Computed Fermi velocity, density and lattice parameter a for crystals of space group I4/mmm

We calculated the Fermi velocity, density and lattice parameter a of 8 crystals of space group I4/mmm with SCAN+rVV10, using VASP 6.6.1, and list them in the following table. Unlike the calculated columns, the mean atomic mass comes from the formula.

```
crystal  mean Fermi velocity (×10⁵ m/s)  density (g/cm³)   a (Å)  mean atomic mass (u)
KO2                                1.30              2.5  3.8159                  23.7
KC2                                1.10              1.6  4.2571                  21.0
KN2                                3.47              2.1  4.0251                  22.4
AuPt2                              4.01             21.0  2.7813                 195.7
Pt2Si                             10.54             15.6  3.8935                 139.4
AgPt2                              3.59             18.0  2.7244                 166.0
Pt2Rh                              4.08             19.1  2.7150                 164.4
PdPt2                              3.70             18.8  2.7510                 165.5
```

The Fermi velocity is highest for Pt2Si, at 10.54 ×10⁵ m/s, and lowest for KC2, at 1.10 ×10⁵ m/s. Across the table, a higher Fermi velocity and a higher density generally occur together.

Compared with AuPt2, Pt2Si has a higher Fermi velocity (10.54 ×10⁵ m/s versus 4.01 ×10⁵ m/s) and yet a lower density (15.6 g/cm³ versus 21.0 g/cm³). A mean Fermi velocity of 1.96 ×10⁵ m/s holds for the 3 crystals that contain potassium, compared with 5.18 ×10⁵ m/s for the remaining ones.